## Films with (100) faces: work function, surface energy, density of states near the Fermi level and mean nearest-neighbour distance

Below are 7 films with (100) faces with their work function, surface energy, density of states near the Fermi level and mean nearest-neighbour distance. I computed every value in GPAW 26.7.0 at the PBEsol level.

| crystal | crystal structure | film | work function (eV) | surface energy (J/m²) | DOS within 0.2 eV of the Fermi level (states/eV per atom) | mean nearest-neighbour distance (Å) |
|---|---|---|---|---|---|---|
| Tl2SnPbTe4(100) | C2/m | 7.4 Å | 4.4 | 0.4 | 0.72 | 3.0388 |
| AlPb(100) | C2/m | 21.1 Å | 3.9 | 0.5 | 0.47 | 2.9669 |
| CuAu(100) | Pmmn | 5.6 Å | 4.8 | 1.5 | 0.28 | 2.5234 |
| ZrAg(100) | P4/nmm | 5.2 Å | 3.6 | 1.8 | 0.94 | 2.8635 |
| TaNbAsP(100) | Imm2 | 5.0 Å | 4.7 | 2.7 | 0.72 | 2.4754 |
| Fe3Co(100) | Pmma | 7.9 Å | 5.0 | 2.8 | 0.81 | 2.4060 |
| W2Mo5(100) | C2/m | 4.7 Å | 4.1 | 3.7 | 1.14 | 2.4464 |

As a rule, the surface energy is lower where the mean nearest-neighbour distance is larger, though not in every case. Against this tendency, the surface energy of ZrAg(100) (1.8 J/m²) is higher than that of CuAu(100) (1.5 J/m²), although ZrAg(100) has a larger mean nearest-neighbour distance (2.8635 Å against 2.5234 Å). The surface energy ranges from 0.4 J/m² for Tl2SnPbTe4(100) up to 3.7 J/m² for W2Mo5(100).